Survey of minimum direct gaps across crystals of space group P-3m1

For 13 crystals of space group P-3m1, the minimum direct gaps were calculated with G0W0@PBEsol using VASP 6.6.1, and the results are collected in the table below. The crystal structures were relaxed beforehand with PBEsol, a different method from the one used for the values here. The column for mean atomic mass follows from each formula alone and is independent of the calculations.

| crystal | minimum direct gap (eV) | mean atomic mass (u) |
|---|---|---|
| CaBe2P2 | 2.50 | 24.01 |
| Li2ZrN2 | 3.36 | 26.62 |
| YScAl2O6 | 6.19 | 28.38 |
| SrMg2N2 | 2.81 | 32.85 |
| ScGa2InO6 | 3.84 | 39.52 |
| AlInCu2O4 | 2.59 | 41.61 |
| ScInCu2O4 | 2.29 | 43.86 |
| ScInN2 | 2.00 | 46.95 |
| BaMg2P2 | 2.50 | 49.58 |
| ScIn2N3 | 1.90 | 52.77 |
| BaMg2As2 | 2.23 | 67.16 |
| ScAgSe2 | 1.94 | 77.69 |
| BaMg2Sb2 | 2.17 | 85.89 |

The largest minimum direct gap in the table belongs to YScAl2O6 (6.19 eV). The smallest minimum direct gap belongs to ScIn2N3 (1.90 eV). The minimum direct gap and the mean atomic mass broadly move in opposite directions: entries whose minimum direct gap is larger mostly have a mean atomic mass that is lower. One departure from the trend involves ScGa2InO6 and CaBe2P2. The minimum direct gap is 3.84 eV for ScGa2InO6 and 2.50 eV for CaBe2P2, whereas the mean atomic mass is 39.52 u and 24.01 u respectively, so the mean atomic mass of ScGa2InO6 is higher despite its larger minimum direct gap. In the series BaMg2P2 2.50 eV, BaMg2As2 2.23 eV, BaMg2Sb2 2.17 eV, where one element is swapped for the next one down its group, every step brings a drop in the minimum direct gap.